Here we collect 18 crystals of four elements. For each, the density and mean nearest-neighbour distance were calculated with PBE+D3(BJ), using the unnamed plane-wave code.

```
crystal             density (g/cm³)  mean nearest-neighbour distance (Å)
Li2Ga2TeSe3 (P3m1)            4.320                                 2.48
ZrTiSe2S2 (P3m1)              4.734                                 2.55
TiSn2Se2S4 (P3m1)             4.757                                 2.56
ZrHf2Nb2S10 (Cm)              5.236                                 2.50
TiSnSe3S (Pm)                 5.265                                 2.54
LuCuCl2F2 (P4mm)              5.515                                 2.30
Sb2As2Te3S3 (C2/m)            5.676                                 2.65
MoSnSe2S2 (P3m1)              5.822                                 2.55
La3YI4O4 (I4mm)               5.913                                 2.68
In2CdSiO4 (P-3m1)             6.180                                 2.02
HfSnTe2S2 (P3m1)              6.518                                 2.69
NbWSeS3 (Cm)                  6.677                                 2.44
Mo4Te3Se2S3 (Cm)              6.886                                 2.50
TaSnTe2S2 (P-6m2)             7.364                                 2.88
NbReSe2S2 (Cm)                7.398                                 2.44
ReMoSe2S2 (P3m1)              7.683                                 2.44
Cu2SiPbO4 (Pmmm)              7.912                                 2.07
ZrPt3Se7S (P3m1)              8.367                                 2.54
```

For the density, the two extremes are ZrPt3Se7S, at 8.367 g/cm³, and Li2Ga2TeSe3, at 4.320 g/cm³. In this table, the density and the mean nearest-neighbour distance show no clear relation to each other.